# Refractive index, birefringence, band gap and volume per atom across crystals that contain hydrogen

6 crystals that contain hydrogen listed. Their refractive index, birefringence, band gap and volume per atom were calculated with PBE, run in Quantum ESPRESSO.

| crystal | structure | long-wavelength refractive index | birefringence, extraordinary less ordinary index | band gap (eV) | volume per atom (Å³) |
|---|---|---|---|---|---|
| H4NF | P6_3mc | 1.335 | 0.001 | 5.94 | 10.355 |
| MgH2 | rutile | 1.993 | 0.015 | 3.73 | 10.232 |
| Cs2HBr | P4/mmm | 1.780 | 0.003 | 2.87 | 36.287 |
| CsRbH2 | P4/mmm | 1.708 | -0.006 | 2.18 | 30.688 |
| RbNaH2 | P4/mmm | 1.756 | -0.015 | 2.06 | 21.648 |
| HgHF | half-Heusler | 3.294 | 0.000 | 0.72 | 14.023 |

Where the band gap is larger, the birefringence is mostly higher as well. One case that does not fit: H4NF against MgH2. The band gap of H4NF is larger (5.94 eV against 3.73 eV). Its birefringence is lower (0.001 against 0.015). The band gap of H4NF is the largest here, 5.94 eV. That of HgHF is the smallest, 0.72 eV.